Results for crystals that contain manganese: net spin moments per atom

For 10 crystals that contain manganese, the table gives the net spin moments per atom as calculated with PBEsol in GPAW. Before these calculations, the structures were relaxed with PBE. No calculation is needed for the mean atomic mass, which follows from the formula.

```
crystal     structure  net moment per atom (μB)  mean atomic mass (u)
MnFe2Ni9       P4/mmm                     1.202                 57.91
MnInO3       P6_3/mmc                     0.781                 43.55
MnGe3Se2S2       Imm2                     0.624                 61.86
CsLuMn2O6       P-6m2                     0.569                 51.38
Mn6AlIn          Pm-3                     0.425                 58.93
Li7MnAs4        P-42m                     0.167                 33.60
MnS             I-4m2                     0.000                 43.50
MnAlO3            P-1                     0.000                 25.98
NaMn2InTe4      I-42m                     0.000                 94.76
MnSe        NiAs type                     0.000                 66.95
```

No clear relation between mean atomic mass and net spin moment per atom emerges from the table. Although the mean atomic mass of MnInO3 (43.55 u) is close to that of MnS (43.50 u), their net spin moment per atom differs clearly: 0.781 μB against 0.000 μB.